This table holds calculated minimum direct gap and ionisation energy for 9 sheets that contain iodine. The method is LDA, the program GPAW 26.7.0. These calculations use structures previously relaxed with r2SCAN+D3(BJ).

| crystal | form | minimum direct gap (eV) | ionisation energy (eV) |
|---|---|---|---|
| PbI2 | 2 layers | 2.31 | 6.522 |
| BiI3 | 2 layers | 2.38 | 6.635 |
| HgI2 | 5 layers | 1.14 | 6.160 |
| MgI2 | 2 layers | 3.83 | 6.705 |
| Mg4I5Br3 | single layer | 3.82 | 6.744 |
| YSbI6 | 2 layers | 2.61 | 6.226 |
| SbI3 | 2 layers | 2.09 | 6.038 |
| SbAsI6 | single layer | 2.14 | 6.003 |
| BiSbS2I2 | 2 layers | 1.49 | 5.671 |

Crystals with a higher ionisation energy mostly have a larger minimum direct gap as well. Exceptions exist. For HgI2, the ionisation energy is 6.160 eV and the minimum direct gap 1.14 eV, for SbAsI6 they are 6.003 eV and 2.14 eV, so the ionisation energy of HgI2 is higher while its minimum direct gap is smaller.

For the 4 crystals that contain antimony, the mean ionisation energy is 5.985 eV. For the rest it is 6.553 eV. At 6.744 eV, the ionisation energy of Mg4I5Br3 is the highest in the table. At 5.671 eV, that of BiSbS2I2 is the lowest.